The following table presents calculated values of the mean nearest-neighbour distance, density and band gap for 17 crystals that contain scandium. The calculations were performed in VASP with LAK. Unlike the other columns, the mean atomic mass is not calculated but is determined by the formula alone.

\begin{tabular}{lrrrr}
\hline
crystal & mean nearest-neighbour distance (Å) & density (g/cm³) & mean atomic mass (u) & band gap (eV) \\
\hline
ScNbSi2O8 (I-4m2) & 1.70 & 4.2 & 26.84 & 3.30 \\
Sc2AlGaO6 (R3) & 1.96 & 4.4 & 28.26 & 5.01 \\
ScAlN2 (R3m) & 1.96 & 3.3 & 24.99 & 3.59 \\
LuSc2AlO6 (P-6m2) & 2.02 & 5.2 & 38.79 & 4.22 \\
ScGaO3 (R3m) & 2.05 & 4.5 & 32.54 & 2.68 \\
ScAlN2 (P-6m2) & 2.05 & 3.5 & 24.99 & 2.48 \\
ScGaIn4N6 (P3) & 2.08 & 6.0 & 54.83 & 1.36 \\
ScInO3 (R3m) & 2.11 & 5.2 & 41.55 & 2.87 \\
Sr2ScNbO6 (I4/m) & 2.14 & 5.1 & 40.91 & 3.58 \\
Sc2O3 (P6/mmm) & 2.14 & 3.0 & 27.58 & 1.91 \\
ScGaN2 (R-3m) & 2.19 & 5.6 & 35.67 & 2.08 \\
ScBiO3 (cubic perovskite) & 2.21 & 7.3 & 60.39 & 1.10 \\
YScGaN3 (Imm2) & 2.22 & 5.5 & 40.93 & 1.59 \\
Lu2ScInN4 (I-4m2) & 2.32 & 9.0 & 70.72 & 1.30 \\
ScIr (CsCl type) & 2.81 & 11.5 & 118.59 & 0.00 \\
ScSb (rock salt) & 2.98 & 5.2 & 83.36 & 0.00 \\
MgSc (CsCl type) & 3.13 & 2.4 & 34.63 & 0.00 \\
\hline
\end{tabular}

Among these crystals, the mean nearest-neighbour distance is largest for MgSc (3.13 Å) and smallest for ScNbSi2O8 (1.70 Å). The band gap and the mean nearest-neighbour distance tend to move in opposite directions: crystals with a larger band gap mostly show a smaller mean nearest-neighbour distance. Compared with ScAlN2 (P-6m2), Sr2ScNbO6 has the larger band gap (3.58 eV against 2.48 eV) and nevertheless the larger mean nearest-neighbour distance (2.14 Å against 2.05 Å), contrary to the tendency.